**Crystals that contain hafnium: effective hole mass, band gap and effective electron mass**

The table lists 9 crystals that contain hafnium with their effective hole mass, band gap and effective electron mass, calculated with r2SCAN+rVV10 in VASP 6.6.1. Relaxation of the structures had been done with r2SCAN in advance. The mean atomic mass requires no calculation beyond the formula.

| crystal | structure | mean atomic mass (u) | hole mass (mₑ) | band gap (eV) | electron mass (mₑ) |
|---|---|---|---|---|---|
| Zr3HfO8 | P1 | 48.35 | 1.90 | 4.4 | 2.0 |
| HfSi3O8 | Immm | 32.56 | 1.55 | 4.3 | 0.8 |
| ZrHfGe2O8 | Cm | 45.25 | 2.39 | 4.2 | 0.5 |
| HfSiO4 | I4_1md | 45.10 | 1.72 | 3.9 | 1.4 |
| Hf2GeSnO8 | P2 | 56.36 | 1.83 | 3.7 | 0.5 |
| KHf2AlO6 | Amm2 | 51.91 | 1.88 | 3.2 | 0.5 |
| HfSi2Ge4SnO16 | Cm | 37.49 | 1.45 | 2.9 | 0.3 |
| BaHfAl2O6 | P4/mmm | 46.58 | 1.99 | 2.5 | 0.6 |
| Hf3Ge3N8 | P-6 | 61.82 | 1.33 | 2.0 | 0.3 |

Of all entries, the band gap is largest for Zr3HfO8, at 4.4 eV, and smallest for Hf3Ge3N8, at 2.0 eV. Where the effective electron mass is larger, the band gap is mostly larger too. An exception is BaHfAl2O6: its effective electron mass is larger than that of ZrHfGe2O8 (0.6 mₑ against 0.5 mₑ), yet its band gap is smaller (2.5 eV against 4.2 eV).